The minimum direct gap and electron affinity in this table belong to 11 films that contain phosphorus and result from calculations with LDA in CP2K. You start from structures that were already relaxed with r2SCAN.

```
crystal,crystal structure,film,minimum direct gap (eV),electron affinity (eV)
Al2In2BP5(010),Cm,5.8 Å,0.391,5.1
In5AsP3N(010),Imm2,4.1 Å,0.411,4.8
InBP2(11-20),P3m1,3.6 Å,0.836,4.6
In5As4P(100),I-4m2,8.6 Å,0.818,4.2
Mg2PCl(11-20),P-6m2,13.4 Å,1.153,4.1
In5Sb3P2(100),Imm2,8.9 Å,0.893,4.1
Al4As3P(010),Cm,9.9 Å,1.863,3.9
AlGaAsP(11-20),P3m1,7.9 Å,1.700,3.9
Ga2InP3(110),Cmc2_1,3.9 Å,2.151,3.8
In3As2P(100),Imm2,4.3 Å,1.653,3.7
AlGa3P2N2(010),Cm,3.5 Å,2.680,3.5
```

As the electron affinity rises, the minimum direct gap tends to fall. Al4As3P(010) does not fit this tendency: its electron affinity is larger than that of In3As2P(100) (3.9 eV against 3.7 eV), yet its minimum direct gap is larger, 1.863 eV against 1.653 eV. The minimum direct gap is largest for AlGa3P2N2(010), at 2.680 eV, and smallest for Al2In2BP5(010), at 0.391 eV.